**Table of density, mean nearest-neighbour distance and effective electron mass for crystals that contain niobium**

We calculated the density, mean nearest-neighbour distance and effective electron mass of 6 crystals that contain niobium with PBEsol as implemented in VASP 6.6.1, and the values are collected in the table.

```
crystal             density (g/cm³)  mean nearest-neighbour distance (Å)  electron mass (mₑ)
Ta3NbN4O4 (Cm)                7.801                                1.945                 1.2
YTaNbAlO8 (P2)                6.285                                1.930                 3.2
LuNbSiGeO8 (I-4m2)            6.106                                1.763                 2.3
Nb3B3N8 (P-6)                 4.550                                1.680                 1.0
K6TaNbSe8 (R3)                3.754                                2.739                 1.1
TaNbAl2S8 (C2)                3.288                                2.267                 0.7
```

With 7.801 g/cm³, Ta3NbN4O4 showed the highest density of all entries. At the other end, the density of TaNbAl2S8 was 3.288 g/cm³. Crystals with a larger effective electron mass generally had a higher density, although the trend was not strict. Compared with Ta3NbN4O4, YTaNbAlO8 had a larger effective electron mass (3.2 mₑ against 1.2 mₑ) but a lower density (6.285 g/cm³ against 7.801 g/cm³), contrary to the trend. Averaged over the 3 crystals that contain oxygen, the density was 6.731 g/cm³, whereas the average over the rest was 3.864 g/cm³.